Calculations with HSE06 in the unnamed code provide the maximum atomic spin moment, gap between filled and empty levels and change in volume per atom of the 17 point defects in crystals that contain oxygen gathered in the table below.

```
crystal      crystal structure                      defect  max. spin moment of an atom (μB)  gap between filled and empty levels (eV)  change in volume (%)
LiNbO3                     R-3   P-doped, cell of 40 atoms                              0.45                                      1.95                 7.260
Sr2SnO4                   Cmce   P-doped, cell of 28 atoms                              0.46                                      1.25                 6.038
CaTiGeO5                  C2/c  Cl-doped, cell of 32 atoms                              0.74                                      1.70                 3.948
BaLa2PdO5               P4/mbm   P-doped, cell of 36 atoms                              0.32                                      1.04                 3.397
CaSnO3                     R-3   P-doped, cell of 40 atoms                              0.50                                      1.86                 3.326
HfNb3O6                    R-3  La-doped, cell of 40 atoms                              0.17                                      0.77                 2.994
KPH2O4                    Fdd2  Si-doped, cell of 32 atoms                              0.41                                      2.17                 2.831
Y2O3                      Ia-3  As-doped, cell of 40 atoms                              0.30                                      1.74                 2.663
SrSc2O4                   Cmcm  Pb-doped, cell of 42 atoms                              0.19                                      0.95                 2.204
NbGaO4                    C2/m                      25% Zn                              0.74                                      1.57                 1.956
HfO2                  P4_2/nmc  Ir-doped, cell of 24 atoms                              0.60                                      2.31                 1.494
SiO2                  P4_12_12  Zn-doped, cell of 24 atoms                              0.44                                      0.71                 1.226
BaSc2Se4O12                P-1  Ga-doped, cell of 38 atoms                              0.22                                      1.18                 1.156
LiTaO3                     R3c  Sc-doped, cell of 70 atoms                              0.58                                      1.27                 0.855
LaVO4                 I4_1/amd  Ti-doped, cell of 36 atoms                              0.20                                      0.00                 0.824
Ca2VO3                    C2/m  Cr-doped, cell of 48 atoms                              3.38                                      2.92                 0.293
GeO2                  P4_12_12  Ni-doped, cell of 24 atoms                              2.20                                      1.66                 0.200
```

The maximum atomic spin moment and the change in volume per atom of these crystals do not appear to be related in any clear way. Among these crystals the change in volume per atom is largest for P-doped LiNbO3, at 7.260 %, and smallest for Ni-doped GeO2, at 0.200 %.